## Table of mean nearest-neighbour distance and effective electron mass for crystals that contain caesium

Below are 9 crystals that contain caesium with their mean nearest-neighbour distance and effective electron mass. The values come from calculations with r2SCAN+D3(BJ), run in VASP.

| crystal | mean nearest-neighbour distance (Å) | electron mass (mₑ) |
|---|---|---|
| Cs2AgAuO2 (Amm2) | 2.35 | 1.0 |
| Cs2AgAuO2 (C2/m) | 2.35 | 0.9 |
| Cs2SnCl6 (Fm-3m) | 2.72 | 0.6 |
| CsK3H4 (Pm-3m) | 2.93 | 0.5 |
| CsSrF3 (cubic perovskite) | 2.57 | 0.5 |
| CsPbF3 (cubic perovskite) | 2.61 | 0.4 |
| CsBr (CsCl type) | 3.71 | 0.3 |
| CsPbBr3 (cubic perovskite) | 3.19 | 0.2 |
| CsPbI3 (cubic perovskite) | 3.41 | 0.2 |

A larger mean nearest-neighbour distance goes with a smaller effective electron mass in most cases here. Not every pair fits. For Cs2SnCl6 the mean nearest-neighbour distance is 2.72 Å, for CsSrF3 it is 2.57 Å, so Cs2SnCl6 has the larger mean nearest-neighbour distance. Its effective electron mass, 0.6 mₑ, is still larger than that of CsSrF3, 0.5 mₑ.